**Crystals that contain strontium: computed net spin moments per atom**

Listed below are the net spin moments per atom of 13 crystals that contain strontium. The values were calculated with SIESTA 5.4.2 at the AM05 level. Unlike the other quantities, the mean atomic mass is fixed by the chemical formula and requires no calculation.

```
crystal,structure,net moment per atom (μB),mean atomic mass (u)
SrRuNO2,P4/mmm,0.00,46.94
Sr2TaRuO6,P4/mmm,0.10,55.33
Sr2FeWSe6,Fm-3m,0.40,88.88
Sr4WMoO8,Cmmm,0.00,54.16
Sr2ZrMnO6,P4/mmm,0.30,41.74
Sr2FeMoSe6,Fm-3m,0.47,80.09
SrMnNO2,P4/mmm,0.37,37.71
Sr2HfRuO6,I4/m,0.20,55.08
Sr2RuSnO6,P4/mmm,0.00,49.10
Sr2NiMoO6,Fm-3m,0.20,42.59
BaSrRu2O6,Imm2,0.32,52.31
Sr2CrFeSe6,Fm-3m,0.64,75.69
SrFeNO2,P4/mmm,0.41,37.89
```

Averaged over the 4 crystals that contain iron, the net spin moment per atom amounts to 0.48 μB. The average over the rest of the table is 0.17 μB. The net spin moment per atom and the mean atomic mass of the listed crystals do not appear to be correlated in any clear way.